## Crystals that contain phosphorus: elastic constant C13, effective hole mass and effective electron mass

The table lists elastic constant C13, effective hole mass and effective electron mass for 12 crystals that contain phosphorus, calculated with PBEsol in Quantum ESPRESSO.

```
crystal      structure  C13 (GPa)  hole mass (mₑ)  electron mass (mₑ)
InP           wurtzite      36.91             0.1                0.05
AlIn4SbP4          I-4      50.83             0.1                0.06
CdGeP2           I-42d      58.25             0.1                0.07
AlIn2AsP2        I-4m2      53.96             0.2                0.08
Al3In2As3P2        R3m      38.58             0.2                0.09
Al3BAs2P2         P3m1      44.32             0.3                0.16
Al4SbAs2P        P-42m      52.55             0.2                0.18
Al5As4P            R3m      39.31             0.3                0.32
Al4As3P            R3m      40.04             0.3                0.32
Al3AsP2           P3m1      43.61             0.3                0.32
Al6P5N            P31m      51.40             0.4                0.38
GaB2PN2           P3m1      84.69             0.4                0.42
```

These entries show no clear dependence of the elastic constant C13 on the effective electron mass. The highest elastic constant C13 belongs to GaB2PN2, at 84.69 GPa. The lowest elastic constant C13 belongs to InP, at 36.91 GPa.